## Calculated change in volume per atom and distance to the site's neighbours of point defects in crystals that contain gold

This table contains 8 point defects in crystals that contain gold together with their change in volume per atom and distance to the site's neighbours. None of the values were taken from elsewhere, since I calculated all of them with PET-OMat-S in UPET 0.3.1.

```
crystal,crystal structure,defect,change in volume (%),mean distance to neighbours (Å)
Au5Sn,R32,"Re-doped, cell of 24 atoms",-2.0,2.897
CuAu3,P4/mmm,"Co-doped, cell of 32 atoms",0.0,2.774
AuPtSn2,P-3m1,"Ga-doped, cell of 36 atoms",-0.8,2.758
AgAu3,Cu3Au type,"Li-doped, cell of 32 atoms",-0.8,2.894
AuSb2,Pa-3,"Ge-doped, cell of 24 atoms",-1.3,2.699
Au,fcc,6.25% Co,-1.9,2.877
AuBr,Fddd,"25% S, +2% biaxial strain in the (110) plane",-5.7,2.246
Co2AuSn,P-6m2,12.5% Pd,-0.6,2.600
```

I found the largest distance to the site's neighbours for Re-doped Au5Sn, at 2.897 Å, while the smallest belongs to AuBr with 25% S, at 2.246 Å. Comparing the change in volume per atom with the distance to the site's neighbours, I did not see a consistent pattern in these crystals.